# The surface energy, minimum direct gap and mean nearest-neighbour distance of films with (100) faces

Here we look at 7 films with (100) faces. For each one, the table gives the surface energy, minimum direct gap and mean nearest-neighbour distance as calculated with PBE+D3 using CP2K.

```
crystal       crystal structure    film  surface energy (J/m²)  minimum direct gap (eV)  mean nearest-neighbour distance (Å)
SnO2(100)                rutile   4.8 Å                  1.306                    1.613                               2.0491
BAsO4(100)                  I-4   4.5 Å                  1.302                    2.709                               1.5039
Al2O3(100)                 C2/m  17.4 Å                  0.932                    4.595                               1.7945
Si2Ge3C(100)               Imm2   3.6 Å                  0.887                    0.246                               2.1208
LaCuSeO(100)             P4/nmm   4.1 Å                  0.883                    1.196                               2.3611
Bi2SO2(100)              I4/mmm   7.6 Å                  0.716                    1.676                               2.3314
AlNO4(100)                  I-4   6.9 Å                 -0.445                    2.350                               1.4102
```

One trend stands out: when the mean nearest-neighbour distance is larger, the minimum direct gap is in most cases smaller. Looking closely, Al2O3(100) and AlNO4(100) do not fit the pattern. The mean nearest-neighbour distance is 1.7945 Å for Al2O3(100) and 1.4102 Å for AlNO4(100), while the minimum direct gap is 4.595 eV for Al2O3(100) and 2.350 eV for AlNO4(100), so the minimum direct gap of Al2O3(100) is larger. A quick scan shows that the minimum direct gap ranges from 0.246 eV for Si2Ge3C(100) up to 4.595 eV for Al2O3(100).